Computed phonon-limited electron mobility at 300 K, basal-plane phonon-limited hole mobility at 300 K, minimum optical phonon frequency and band gap for a set of crystals that contain gallium

The following table summarises calculated phonon-limited electron mobility at 300 K, basal-plane phonon-limited hole mobility at 300 K, minimum optical phonon frequency and band gap for 6 crystals that contain gallium, obtained with r2SCAN in VASP. The mobility also draws on other calculations: HSE06 bands from VASP, and GGA electron–phonon couplings from Quantum ESPRESSO.

| crystal | structure | electron mobility at 300 K (cm²/(V s)) | basal-plane phonon-limited hole mobility at 300 K (cm²/(V s)) | min. optical phonon at Γ (cm⁻¹) | band gap (eV) |
|---|---|---|---|---|---|
| GaN | P4_2/mnm | 1558.7 | 75.46 | 23 | 2.303 |
| AlGa2InAs4 | P-4m2 | 6191.9 | 359.16 | 54 | 0.871 |
| AlGa2As3 | P3m1 | 5786.5 | 330.70 | 58 | 1.238 |
| AlGa2As3 | I-4m2 | 4930.9 | 310.87 | 74 | 1.361 |
| Al2GaP3 | P3m1 | 436.2 | 158.06 | 87 | 1.869 |
| GaAl3N4 | P3m1 | 903.1 | 37.43 | 139 | 3.900 |

Of the crystals listed, AlGa2InAs4 has the highest phonon-limited electron mobility at 300 K (6191.9 cm²/(V s)), while the lowest phonon-limited electron mobility at 300 K belongs to Al2GaP3 (436.2 cm²/(V s)). In these crystals, a higher basal-plane phonon-limited hole mobility at 300 K generally goes along with a higher phonon-limited electron mobility at 300 K. Comparing Al2GaP3 with GaN shows a departure from the tendency: Al2GaP3 has the higher basal-plane phonon-limited hole mobility at 300 K (158.06 cm²/(V s) versus 75.46 cm²/(V s)) but the lower phonon-limited electron mobility at 300 K (436.2 cm²/(V s) versus 1558.7 cm²/(V s)). For the 3 crystals that contain arsenic, the phonon-limited electron mobility at 300 K averages 5636.4 cm²/(V s). The remaining entries average 966.0 cm²/(V s).